## Defect formation energy and gap between filled and empty levels of point defects in crystals that contain platinum

Below are defect formation energy and gap between filled and empty levels of 8 point defects in crystals that contain platinum. The values come from PBEsol calculations run in GPAW.

```
crystal     crystal structure                                                                        defect  defect formation energy (eV)  gap between filled and empty levels (eV)
HfPtSi                   Pnma                                                  Si vacancy, cell of 23 atoms                          2.96                                     0.000
K4PtGeF12               P-3m1                                              H interstitial, cell of 37 atoms                          0.28                                     0.714
PtSnS4                   Imma                                           Sn-on-Pt antisite, cell of 24 atoms                         -0.17                                     0.717
Pt2TeSe3                    –                                           Te vacancy, sheet, cell of 23 atoms                          1.99                                     0.000
PdPtTe4                P2_1/c                                           Pd-on-Pt antisite, cell of 24 atoms                         -0.10                                     0.000
PtS                  P4_2/mmc     S-on-Pt antisite, −1% biaxial strain in the (001) plane, cell of 32 atoms                          2.22                                     0.541
Rb4TiPtF12              P-3m1                                     F vacancy (5-fold site), cell of 35 atoms                          3.49                                     0.955
TiPtGe                  I-4m2  Ti-on-Ge antisite, +0.8% biaxial strain in the (001) plane, cell of 24 atoms                          2.12                                     0.504
```

Defect formation energy and gap between filled and empty levels show no clear relation in this table.

Defects are neutral, and the pure elements serve as the source and sink for exchanged atoms.